## Films that contain cadmium and their surface energy and mean nearest-neighbour distance

We calculated the surface energy and mean nearest-neighbour distance of 7 films that contain cadmium at the bond-order level with LAMMPS 22 Jul 2025. The values are listed in the table below.

| crystal | crystal structure | film | surface energy (J/m²) | mean nearest-neighbour distance (Å) |
|---|---|---|---|---|
| ZnCdTe2(11-20) | R3m | 9.0 Å | 0.62 | 2.652 |
| ZnCd2Te3(100) | I-4m2 | 9.1 Å | 0.62 | 2.703 |
| CdTe(110) | zinc blende | 6.9 Å | 0.57 | 2.797 |
| ZnCd4Te5(11-20) | R3m | 9.1 Å | 0.58 | 2.737 |
| Cd2TeSe(100) | Pmn2_1 | 8.9 Å | 0.64 | 2.652 |
| Cd3Te2Se(010) | Imm2 | 20.2 Å | 0.59 | 2.684 |
| CdSe(110) | zinc blende | 6.4 Å | 0.75 | 2.606 |

CdSe(110) shows the highest surface energy of all entries, 0.75 J/m². At the other end of the range lies CdTe(110), with 0.57 J/m². In most cases, a crystal whose surface energy is higher has a mean nearest-neighbour distance that is smaller. The trend does not hold for ZnCd2Te3(100) and Cd3Te2Se(010). The surface energy is higher for ZnCd2Te3(100) (0.62 J/m²) than for Cd3Te2Se(010) (0.59 J/m²), but the mean nearest-neighbour distance of ZnCd2Te3(100), 2.703 Å, is larger than the 2.684 Å of Cd3Te2Se(010). The 3 crystals that contain selenium have a mean surface energy of 0.66 J/m², compared with 0.60 J/m² for the remainder.